### Table: entropy at 298 K, bulk modulus and density of crystals of space group P6_3/mmc

Below are 12 crystals of space group P6_3/mmc. Their entropy at 298 K, bulk modulus and density come from calculations with PBEsol, run in VASP. Keep in mind that the mean atomic mass is fixed by the formula. It is not an outcome of the calculations.

```
crystal  entropy at 298 K (J/(K·mol of atoms))  bulk modulus (GPa)  density (g/cm³)  mean atomic mass (u)
Au                                        48.2              174.62            19.23                196.97
BaAuAs                                    46.6               59.74             8.54                136.41
BaAgSb                                    47.6               45.61             6.70                122.32
HfAlPd2                                   34.2              170.01            10.52                104.58
Nb2BAs                                    22.0              205.13             7.75                 67.89
K3Sb                                      51.0               13.02             2.37                 59.76
GaAgO2                                    22.5              155.78             7.29                 52.40
LiZn3                                     32.6               70.06             6.19                 50.77
K3As                                      49.0               14.25             2.18                 48.05
SrMg2                                     38.8               27.23             2.48                 45.41
K3P                                       45.6               15.41             1.80                 37.07
CuScO2                                    22.6              148.74             4.63                 35.12
```

Sorting the rows by entropy at 298 K reveals a pattern. Crystals whose entropy at 298 K is higher tend to have a bulk modulus that is lower, though not in every case. Not every pair fits. Compare Au (entropy at 298 K 48.2 J/(K·mol of atoms), bulk modulus 174.62 GPa) with LiZn3 (entropy at 298 K 32.6 J/(K·mol of atoms), bulk modulus 70.06 GPa). The entropy at 298 K is higher for Au, and yet the bulk modulus is higher. A further exception comes from BaAuAs and SrMg2. Here BaAuAs has a higher entropy at 298 K of 46.6 J/(K·mol of atoms), while SrMg2 has 38.8 J/(K·mol of atoms). Even so, the bulk modulus of BaAuAs is higher: 59.74 GPa against 27.23 GPa. Compare Au with BaAgSb. With an entropy at 298 K of 48.2 J/(K·mol of atoms) and 47.6 J/(K·mol of atoms), the two are close. With a bulk modulus of 174.62 GPa and 45.61 GPa, they are not.